Outward shift of the neighbours, maximum shift of a host atom and defect formation energy computed for a set of point defects in crystals that contain niobium

For this entry we calculated the outward shift of the neighbours, maximum shift of a host atom and defect formation energy of 14 point defects in crystals that contain niobium, using SevenNet-0 as implemented in SevenNet.

```json
[
  {"crystal": "Nb15In", "crystal structure": "Pm-3m", "defect": "In-on-Nb antisite (site 3 of 4), cell of 32 atoms", "mean outward shift of neighbours (Å)": 0.060, "max. shift of a host atom (Å)": 0.062, "defect formation energy (eV)": 0.097},
  {"crystal": "TaNbAsP", "crystal structure": "Imm2", "defect": "Ta-on-Nb antisite, cell of 36 atoms", "mean outward shift of neighbours (Å)": -0.007, "max. shift of a host atom (Å)": 0.011, "defect formation energy (eV)": 0.225},
  {"crystal": "Ta3Nb4VN8", "crystal structure": "Cm", "defect": "V-on-Nb antisite (site 4 of 4), cell of 32 atoms", "mean outward shift of neighbours (Å)": -0.027, "max. shift of a host atom (Å)": 0.064, "defect formation energy (eV)": 0.402},
  {"crystal": "NbCo2", "crystal structure": "cubic Laves", "defect": "Nb-on-Co antisite, cell of 24 atoms", "mean outward shift of neighbours (Å)": 0.062, "max. shift of a host atom (Å)": 0.113, "defect formation energy (eV)": 0.438},
  {"crystal": "Ta3Nb2C5", "crystal structure": "C2/m", "defect": "C vacancy (site 1 of 3), cell of 29 atoms", "mean outward shift of neighbours (Å)": 0.072, "max. shift of a host atom (Å)": 0.090, "defect formation energy (eV)": 0.530},
  {"crystal": "Nb4C3N", "crystal structure": "Fmm2", "defect": "C vacancy (site 1 of 2), cell of 23 atoms", "mean outward shift of neighbours (Å)": 0.062, "max. shift of a host atom (Å)": 0.081, "defect formation energy (eV)": 0.626},
  {"crystal": "Ta2Nb4AsP5", "crystal structure": "Cm", "defect": "As-on-P antisite (site 2 of 5), cell of 36 atoms", "mean outward shift of neighbours (Å)": 0.077, "max. shift of a host atom (Å)": 0.089, "defect formation energy (eV)": 0.798},
  {"crystal": "TiNb2MoN4", "crystal structure": "P-6m2", "defect": "Nb vacancy, cell of 31 atoms", "mean outward shift of neighbours (Å)": 0.038, "max. shift of a host atom (Å)": 0.194, "defect formation energy (eV)": 2.174},
  {"crystal": "ZrHf3Nb2N6", "crystal structure": "P3m1", "defect": "Hf vacancy (site 1 of 3), cell of 35 atoms", "mean outward shift of neighbours (Å)": 0.143, "max. shift of a host atom (Å)": 0.183, "defect formation energy (eV)": 2.316},
  {"crystal": "K2NbSbO6", "crystal structure": "Pmm2", "defect": "O vacancy (site 5 of 5), cell of 29 atoms", "mean outward shift of neighbours (Å)": 0.094, "max. shift of a host atom (Å)": 0.397, "defect formation energy (eV)": 2.613},
  {"crystal": "TaNbN2", "crystal structure": "P31m", "defect": "Nb vacancy (6-fold site), cell of 35 atoms", "mean outward shift of neighbours (Å)": 0.047, "max. shift of a host atom (Å)": 0.141, "defect formation energy (eV)": 2.641},
  {"crystal": "Zr3HfNbN5", "crystal structure": "Cm", "defect": "N vacancy (next to 1 Hf and 5 Zr), cell of 29 atoms", "mean outward shift of neighbours (Å)": -0.030, "max. shift of a host atom (Å)": 0.091, "defect formation energy (eV)": 3.103},
  {"crystal": "Sr2NbRuO6", "crystal structure": "I4/m", "defect": "Sr vacancy, cell of 29 atoms", "mean outward shift of neighbours (Å)": 0.046, "max. shift of a host atom (Å)": 0.245, "defect formation energy (eV)": 4.447},
  {"crystal": "NbWSi2C4", "crystal structure": "P3m1", "defect": "Si vacancy (site 1 of 2), cell of 31 atoms", "mean outward shift of neighbours (Å)": 0.160, "max. shift of a host atom (Å)": 0.184, "defect formation energy (eV)": 7.450}
]
```

No crystal in the table has a defect formation energy above that of the Si vacancy in NbWSi2C4 (7.450 eV) or below that of the In-on-Nb antisite in Nb15In (0.097 eV). If you sort by maximum shift of a host atom, you will see the defect formation energy climb along with it for most of the crystals, though not for every one. Take the Nb vacancy in TiNb2MoN4 (maximum shift of a host atom 0.194 Å, defect formation energy 2.174 eV) and the N vacancy in Zr3HfNbN5 (maximum shift of a host atom 0.091 Å, defect formation energy 3.103 eV). The first has the larger maximum shift of a host atom, but its defect formation energy is lower, which goes against the trend. Although the Hf vacancy in ZrHf3Nb2N6 and the Si vacancy in NbWSi2C4 are close in maximum shift of a host atom (0.183 Å and 0.184 Å), they are well apart in defect formation energy (2.316 eV and 7.450 eV). We treat the defects as neutral, and the defect energies are given for exchange of atoms with the pure elements.